Minimum direct gap and effective electron mass, computed for crystals that contain antimony

This table contains 9 crystals that contain antimony with their minimum direct gap and effective electron mass, calculated with r2SCAN+rVV10 in VASP. Input structures: relaxed with PBEsol.

| crystal | minimum direct gap (eV) | electron mass (mₑ) |
|---|---|---|
| Al3SbAs2 (Imm2) | 1.32 | 0.32 |
| Al4Sb2AsP (Cm) | 1.29 | 0.34 |
| GaAlSb2 (I-42d) | 1.24 | 0.15 |
| LiSbTe2 (P-3m1) | 0.98 | 0.15 |
| Ga5SbAs2P2 (I-4m2) | 0.86 | 0.09 |
| BiSbTe3 (Pnma) | 0.60 | 0.23 |
| AlIn2Sb2P (Imm2) | 0.47 | 0.07 |
| AlGa5Sb6 (P3m1) | 0.45 | 0.07 |
| AlIn3SbAs3 (Pmm2) | 0.43 | 0.04 |

Among the crystals listed, effective electron mass is largest for Al4Sb2AsP and smallest for AlIn3SbAs3, with 0.34 mₑ and 0.04 mₑ respectively. A larger minimum direct gap mostly goes with a larger effective electron mass. GaAlSb2 departs from the tendency relative to BiSbTe3: minimum direct gap 1.24 eV against 0.60 eV, effective electron mass 0.15 mₑ against 0.23 mₑ. Its effective electron mass is thus smaller although its minimum direct gap is larger.